Each row gives the calculated minimum optical phonon frequency and lattice parameter c of one of 14 crystals of the NiAs type (CHGNet 0.3.0, the chgnet package).

| crystal | min. optical phonon at Γ (cm⁻¹) | c (Å) |
|---|---|---|
| RhBi | 45.62 | 5.73 |
| AuSn | 13.42 | 5.78 |
| NbS | −62.88 | 6.95 |
| NiS | −150.89 | 5.19 |
| PdBi | 26.18 | 5.78 |
| RhSn | 65.55 | 5.69 |
| SiC | 323.32 | 4.81 |
| NiAs | 47.96 | 4.98 |
| CoSn | 87.18 | 4.92 |
| PtBi | −53.60 | 5.72 |
| IrSn | 31.48 | 5.59 |
| ZrN | 114.83 | 5.51 |
| CuSn | 63.61 | 5.06 |
| ZnS | −101.34 | 5.90 |

The lattice parameter c ranges from 4.81 Å for SiC to 6.95 Å for NbS. In most pairs of crystals, the one with the larger lattice parameter c has the lower minimum optical phonon frequency.

Compare RhBi and NiS: the lattice parameter c is 5.73 Å against 5.19 Å, so larger for RhBi, but the minimum optical phonon frequency of RhBi, 45.62 cm⁻¹, is higher than the −150.89 cm⁻¹ of NiS. A further exception concerns ZrN and NiAs. Although the lattice parameter c of ZrN is larger (5.51 Å against 4.98 Å), its minimum optical phonon frequency is higher (114.83 cm⁻¹ against 47.96 cm⁻¹). Any negative phonon frequency in the table is an imaginary one, and its presence means that this form of the structure is not stable.